## Effective hole mass and effective electron mass of crystals that contain oxygen: calculated values

Scope: 13 crystals that contain oxygen. Quantities: effective hole mass and effective electron mass. Method: LDA, run in ABINIT. Before these calculations, all structures had been relaxed with PBE. The mean atomic mass is not a calculated result. It follows from the chemical formula.

| crystal | structure | hole mass (mₑ) | electron mass (mₑ) | mean atomic mass (u) |
|---|---|---|---|---|
| CsRbCl2O6 | R3m | 4.14 | 1.7 | 38.5 |
| WSO6 | R-3 | 2.78 | 1.0 | 39.0 |
| NaBiO2 | R-3m | 2.49 | 0.3 | 66.0 |
| TiSiO4 | P-42_1m | 1.89 | 2.0 | 23.3 |
| RbBiO2 | R-3m | 1.85 | 0.3 | 81.6 |
| HfGeO4 | Cmmm | 1.72 | 0.3 | 52.5 |
| BaSr2Ti3O9 | P3m1 | 1.34 | 0.9 | 40.0 |
| BaSrHf2O6 | Fm-3m | 1.25 | 0.5 | 67.8 |
| NaLiV2O4 | P-3m1 | 0.91 | 1.3 | 24.5 |
| LiYSO | P3m1 | 0.81 | 0.8 | 36.0 |
| NaLiNb2O4 | P-3m1 | 0.66 | 1.2 | 35.0 |
| ZrHfPb2O6 | P4mm | 0.60 | 0.3 | 78.0 |
| LiYSeO | P3m1 | 0.58 | 0.8 | 47.7 |

Crystals with a larger effective electron mass mostly have a lower mean atomic mass. One exception is CsRbCl2O6 against NaLiNb2O4: CsRbCl2O6 has the larger effective electron mass (1.7 mₑ against 1.2 mₑ), yet its mean atomic mass is higher (38.5 u against 35.0 u).

Some of these crystals exist only on paper, and calculations of this kind do not show which ones can be made.